Table of maximum gap near the Fermi level, outward shift of the neighbours and defect formation energy for point defects in crystals that contain tin

Listed here are 9 point defects in crystals that contain tin, each with its maximum gap near the Fermi level, outward shift of the neighbours and defect formation energy as calculated in VASP 6.6.1 at the r2SCAN level.

| crystal | crystal structure | defect | max. gap near the Fermi level (eV) | mean outward shift of neighbours (Å) | defect formation energy (eV) |
|---|---|---|---|---|---|
| Al2SnPbO6 | R3 | Al-on-Pb antisite, cell of 40 atoms | 1.345 | -0.358 | -2.25 |
| SnPbTeS | R3m | Te vacancy, cell of 27 atoms | 0.695 | -0.177 | 2.07 |
| SnSiO4 | Pc | O vacancy (site 3 of 4), cell of 23 atoms | 3.668 | -0.134 | 3.65 |
| NaSnP | P6_3mc | Sn-on-Na antisite, cell of 24 atoms | 0.643 | -0.079 | 2.21 |
| ZrTiPt2Sn2 | R3m | Sn vacancy (4-fold site), cell of 23 atoms | 0.465 | 0.018 | 4.25 |
| Si4GeSn | C222_1 | Ge-on-Si antisite (next to 2 Ge and 2 Sn), cell of 24 atoms | 0.597 | 0.034 | -0.08 |
| PbSnS2 | Amm2 | Pb vacancy, cell of 23 atoms | 1.012 | 0.081 | 2.07 |
| Si4Ge5Sn | Imm2 | Sn-on-Ge antisite (site 2 of 5), cell of 30 atoms | 0.501 | 0.128 | 0.36 |
| Si5GeSn2 | Cmm2 | Sn-on-Ge antisite, cell of 32 atoms | 0.315 | 0.131 | 0.38 |

The largest outward shift of the neighbours in the table belongs to the Sn-on-Ge antisite in Si5GeSn2 (0.131 Å), and the smallest to the Al-on-Pb antisite in Al2SnPbO6 (-0.358 Å). Crystals with a larger maximum gap near the Fermi level mostly have a smaller outward shift of the neighbours, although the trend is not strict. One exception to this is the Pb vacancy in PbSnS2, which has a larger maximum gap near the Fermi level than the Sn-on-Na antisite in NaSnP (1.012 eV against 0.643 eV), yet its outward shift of the neighbours of 0.081 Å is larger than the -0.079 Å of the Sn-on-Na antisite in NaSnP. The 3 crystals that contain germanium have a mean outward shift of the neighbours of 0.098 Å, while the others average -0.108 Å.

All defects here are neutral, and the energies are given for atoms exchanged with the pure elements.